# Calculated maximum shift of a host atom and outward shift of the neighbours of point defects in crystals that contain oxygen

Listed here are 16 point defects in crystals that contain oxygen with their maximum shift of a host atom and outward shift of the neighbours, all calculated at the SevenNet-l3i5 level using SevenNet.

```
crystal    crystal structure                                               defect  max. shift of a host atom (Å)  mean outward shift of neighbours (Å)
K3TaNb2O9               Amm2                         Nb vacancy, cell of 29 atoms                            1.2                                -0.180
CsLiH4SO5                 Cm            O vacancy (site 3 of 4), cell of 23 atoms                            1.0                                -0.785
SiGeO4                  P2_1                         Si vacancy, cell of 23 atoms                            0.5                                -0.187
NaGdO2              I4_1/amd                         Gd vacancy, cell of 31 atoms                            0.4                                 0.233
Ti3NbO8                 Cmmm            O vacancy (site 2 of 3), cell of 23 atoms                            0.3                                 0.242
Ga3PO7                   R3m                         Ga vacancy, cell of 32 atoms                            0.3                                 0.112
AlGaIn2O6              P-6m2                         In vacancy, cell of 29 atoms                            0.2                                 0.241
TiSnPb2O6                R3m           Pb vacancy (site 2 of 2), cell of 29 atoms                            0.2                                 0.173
SnSiO4                  Cmmm                  Sn-on-Si antisite, cell of 24 atoms                            0.2                                 0.188
MgAlGaO4                 R3m           O vacancy (next to 3 Ga), cell of 27 atoms                            0.2                                -0.205
YNbO4                   P2/c            O vacancy (4-fold site), cell of 23 atoms                            0.2                                -0.024
ZrHf2TiO8               Cmmm  O vacancy (next to 2 Hf and 1 Ti), cell of 23 atoms                            0.2                                 0.135
V2AlO4              I4_1/amd                   Al-on-V antisite, cell of 28 atoms                            0.2                                -0.139
CdO                rock salt                         Cd vacancy, cell of 31 atoms                            0.2                                 0.152
Zn2Ni3O8              P6_3mc           Zn vacancy (4-fold site), cell of 25 atoms                            0.1                                 0.047
MgZn4CdO6                 Cm    Mg-on-Zn antisite (site 3 of 4), cell of 24 atoms                            0.0                                -0.014
```

The outward shift of the neighbours ranges from -0.785 Å for the O vacancy in CsLiH4SO5 to 0.242 Å for the O vacancy in Ti3NbO8. In this table there is no clear relation between outward shift of the neighbours and maximum shift of a host atom.